Effective electron mass and band gap for a set of crystals of four elements

We consider here 6 crystals of four elements, whose effective electron mass and band gap were computed with vdW-DF-C09 in SIESTA and are listed in the table that follows. The crystal structures had previously been relaxed with PBEsol. The mean atomic mass depends only on the formula and is therefore not a calculated quantity.

| crystal | electron mass (mₑ) | mean atomic mass (u) | band gap (eV) |
|---|---|---|---|
| ScAlInN3 (C2/m) | 0.2 | 38.1 | 1.93 |
| Si4GeSnN8 (P1) | 0.4 | 29.7 | 2.92 |
| TaNbSb2O10 (Pm) | 0.4 | 48.4 | 0.62 |
| AlGaCu2O4 (P312) | 0.5 | 36.0 | 1.50 |
| TaZnCdN3 (C2/m) | 0.6 | 66.8 | 1.15 |
| AlCoBi2O6 (R3) | 0.9 | 60.0 | 0.66 |

The band gap is largest for Si4GeSnN8, with 2.92 eV, and smallest for TaNbSb2O10, with 0.62 eV. The mean atomic mass and the band gap broadly move in opposite directions: where the one is higher, the other is usually smaller.

The tendency does not hold for TaZnCdN3 and TaNbSb2O10. Although the mean atomic mass of TaZnCdN3 is higher (66.8 u as against 48.4 u), its band gap of 1.15 eV is larger than the 0.62 eV of TaNbSb2O10. A mean band gap of 0.93 eV is found for the 3 crystals that contain oxygen, and one of 2.00 eV for the remaining crystals. These results do not show that all of the crystals can be made. Some of them have so far been described only on paper.